### Sheets that contain gallium: calculated layer spacing, band gap, energy above the bulk and mean nearest-neighbour distance

The table lists 7 sheets that contain gallium with their layer spacing, band gap, energy above the bulk and mean nearest-neighbour distance, calculated with r2SCAN+D3(BJ)-ATM in the unnamed code.

```
crystal           form  layer spacing (Å)  band gap (eV)  energy above the bulk (J/m²)  mean nearest-neighbour distance (Å)
GaInTe2       2 layers               8.80          1.184                          0.21                                2.685
Al2GaInTeSe3  4 layers               8.44          1.231                          0.21                                2.491
GaTeCl        2 layers               7.30          2.637                          0.21                                2.330
GaSe          3 layers               8.10          1.858                          0.22                                2.445
GaS           2 layers               7.82          2.396                          0.22                                2.327
Ga2TeSe       4 layers               8.31          0.636                          0.23                                2.498
Li3AlGa2S6    2 layers               5.16          2.824                          0.25                                2.318
```

The mean nearest-neighbour distance and the band gap tend to move in opposite directions: a larger mean nearest-neighbour distance usually means a smaller band gap. The tendency does not hold for GaInTe2 and Ga2TeSe. Although GaInTe2 has the larger mean nearest-neighbour distance, 2.685 Å compared with 2.498 Å, its band gap of 1.184 eV is larger than the 0.636 eV of Ga2TeSe. Of all entries, Li3AlGa2S6 has the largest band gap (2.824 eV) and Ga2TeSe has the smallest (0.636 eV). Of the crystals listed, 3 contain selenium. Their mean band gap is 1.242 eV, compared with 2.260 eV for the others.